The following table covers 12 crystals of space group P3m1. The volume per atom and Fermi velocity given there were calculated in GPAW 26.7.0 with r2SCAN. The mean atomic mass follows from the formula alone and was not calculated.

```
crystal	mean atomic mass (u)	volume per atom (Å³)	mean Fermi velocity (×10⁵ m/s)
NbMoCN	53.7	10.430	3.575
TiTaN2	64.2	12.532	2.803
TiWN2	64.9	11.804	2.828
InBSbP	69.6	20.637	7.722
NbCrGe	72.5	15.738	3.797
GaSnPbH	99.2	21.267	5.797
CoCuRhIr	104.4	13.006	5.082
CoCuAgIr	105.6	13.744	5.056
CoPtMo2	111.5	14.571	3.798
IrPbAsP	126.3	24.946	6.909
AuPdSnSb	136.0	21.843	8.940
PdPtSbI	137.5	23.324	4.423
```

- Of the crystals in the table, AuPdSnSb has the highest Fermi velocity, at 8.940 ×10⁵ m/s, and TiTaN2 has the lowest Fermi velocity, at 2.803 ×10⁵ m/s.
- The Fermi velocity and the volume per atom tend to rise together: crystals with a higher Fermi velocity mostly show a larger volume per atom.
- This does not hold for InBSbP and PdPtSbI. The Fermi velocity of InBSbP is higher, at 7.722 ×10⁵ m/s against 4.423 ×10⁵ m/s, but its volume per atom is smaller, at 20.637 Å³ against 23.324 Å³.
- Averaged over the 3 crystals that contain nitrogen, the Fermi velocity is 3.069 ×10⁵ m/s. For the remaining crystals it is 5.725 ×10⁵ m/s.